We calculated the band gaps of 6 crystals of space group P-3m1 that contain sulfur with r2SCAN+D4 in VASP, and the table summarizes the results. All structures used here were first relaxed with PBE+D3(BJ). The mean atomic mass in the table is not a result of the calculations. It follows directly from the formula.

```
crystal,band gap (eV),mean atomic mass (u)
Al2SeS,1.5,41
GaInS2,1.4,62
In2S3,0.8,65
Sb2S3,0.5,68
Cd3SeS2,0.3,80
In2SeS,0.9,85
```

Al2SeS has the largest band gap in the table (1.5 eV), and Cd3SeS2 the smallest (0.3 eV). Crystals with a higher mean atomic mass mostly have a smaller band gap, though this is a tendency and not a strict rule. Compare In2SeS with Sb2S3. Although In2SeS has the higher mean atomic mass (85 u versus 68 u), its band gap of 0.9 eV is larger than the 0.5 eV of Sb2S3.